**Surface energy and mean nearest-neighbour distance in a set of films with (001) faces**

Here are 14 films with (001) faces. For each one the table gives the surface energy and mean nearest-neighbour distance. These are calculated values, from MACE-MPA-0 runs in MACE.

```
crystal,crystal structure,film,surface energy (J/m²),mean nearest-neighbour distance (Å)
Y(001),fcc,12.4 Å,0.75,3.463
InBi(001),P4/nmm,15.0 Å,0.13,3.106
YAs(001),rock salt,17.5 Å,0.73,2.882
SrIn2Pt(001),Cmcm,11.8 Å,0.74,2.870
TaW2(001),Fmmm,20.2 Å,3.38,2.763
W2Mo5(001),C2/m,5.2 Å,3.32,2.588
FeNi(001),Pmma,12.9 Å,2.38,2.483
NiSi(001),P2_13,4.5 Å,1.18,2.302
LaBiO4(001),C2/c,4.1 Å,0.63,2.187
Sr2VO4(001),I4/mmm,12.6 Å,0.57,2.124
AgO(001),I4_1/a,9.2 Å,0.58,2.117
SrMgO2(001),Pnma,5.7 Å,0.97,2.035
FeB(001),Pnma,8.0 Å,2.82,1.921
PaC2(001),I4/mmm,9.1 Å,1.87,1.685
```

Do not look for a pattern between surface energy and mean nearest-neighbour distance here. The table shows none. The surface energy ranges from 0.13 J/m² for InBi(001) to 3.38 J/m² for TaW2(001). Split the table in two. The 4 crystals that contain oxygen have a mean surface energy of 0.69 J/m². The others have a mean of 1.73 J/m².